## Calculated mean nearest-neighbour distance, formation energy and density of crystals that contain carbon

We ran r2SCAN+rVV10 calculations in VASP for 13 crystals that contain carbon and report their mean nearest-neighbour distance, formation energy and density in the following table.

```
crystal            mean nearest-neighbour distance (Å)  formation energy (eV/atom)  density (g/cm³)
CO2 (Pbcn)                                       1.168                     −1.3485             1.82
TaNb2WC2 (P3m1)                                  2.171                     −0.4830            11.69
HfSiC2 (P-4m2)                                   1.993                     −0.1232             7.37
Cr2AlC (P6_3/mmc)                                2.121                     −0.0916             5.48
Si11C (C2)                                       2.165                      0.0725             2.47
HfSi4Ge2C3 (Imm2)                                2.012                      0.0808             5.39
W2SiC (R-3m)                                     2.281                      0.1471            13.45
TiSiC2 (P-6m2)                                   1.908                      0.1764             3.62
Si4Ge2SnC3 (Imm2)                                2.025                      0.2334             4.28
Si3Ge2C (I-4m2)                                  2.192                      0.2817             3.91
Se2C (Pnma)                                      1.697                      0.6754             3.28
GeSnC2 (P-6m2)                                   1.975                      1.1664             5.22
SiSn2C (P-6m2)                                   2.324                      1.4036             4.58
```

The formation energy ranges from −1.3485 eV/atom for CO2 to 1.4036 eV/atom for SiSn2C. In this table, the formation energy and the mean nearest-neighbour distance show no clear relation. The mean formation energy is 0.9345 eV/atom among the 3 crystals that contain tin and −0.0612 eV/atom among all others.